The following table contains volume per atom and elastic constant C12 for 8 crystals of space group R-3m that contain sulfur. The values were calculated with VASP 6.6.1 at the PBEsol level.

```
crystal	volume per atom (Å³)	C12 (GPa)
RbLuS2	25.3	24.50
LaTlS2	28.0	28.46
SnPb4Se3S2	26.9	28.59
Sn2SeS	24.9	30.18
LaCuS2	28.7	35.09
InAuS2	23.5	36.22
AlAuS2	19.0	38.81
GaAuS2	19.8	39.77
```

Where the elastic constant C12 is higher, the volume per atom is, as a rule, smaller. An exception is formed by LaCuS2 and RbLuS2: the elastic constant C12 of LaCuS2 (35.09 GPa) is higher than that of RbLuS2 (24.50 GPa), yet its volume per atom (28.7 Å³) is larger than that of RbLuS2 (25.3 Å³). Of all entries, the elastic constant C12 is highest for GaAuS2 (39.77 GPa) and lowest for RbLuS2 (24.50 GPa). In the series AlAuS2 38.81 GPa, GaAuS2 39.77 GPa, InAuS2 36.22 GPa, a single element is replaced by the next one down its group, but the elastic constant C12 does not change in one direction throughout. The mean elastic constant C12 amounts to 38.27 GPa among the 3 crystals that contain gold and to 29.36 GPa among the rest.